The table lists the band gaps of 13 crystals that contain carbon, calculated with HSEsol in the unnamed plane-wave code. The structures were not relaxed with the method used here but with PBE. The mean atomic mass is given by the composition and needs no calculation.

| crystal | structure | band gap (eV) | mean atomic mass (u) |
|---|---|---|---|
| HfC | P3m1 | 0.000 | 95.25 |
| Si5Sn2C | Cm | 0.000 | 48.73 |
| Ga2CO | P3m1 | 0.000 | 41.86 |
| Si7SnC8 | R3m | 1.118 | 25.71 |
| ZrSiC2 | P3m1 | 1.252 | 35.83 |
| TiSiC2 | Cm | 1.664 | 24.99 |
| SiSn3C4 | P-43m | 2.372 | 54.03 |
| SiC | R3m | 2.708 | 20.05 |
| Al2CO | P-6m2 | 2.765 | 20.49 |
| SiC | P6_3mc | 3.072 | 20.05 |
| SiC | wurtzite | 3.100 | 20.05 |
| GeC7 | P-43m | 3.341 | 19.59 |
| CO2 | C222_1 | 9.039 | 14.67 |

The 3 crystals that contain oxygen have a mean band gap of 3.935 eV. The others have a mean band gap of 1.863 eV. A larger band gap mostly goes with a lower mean atomic mass in this table. SiSn3C4 and Si7SnC8 are one exception to this tendency: SiSn3C4 has the larger band gap (2.372 eV against 1.118 eV), yet its mean atomic mass is higher (54.03 u against 25.71 u).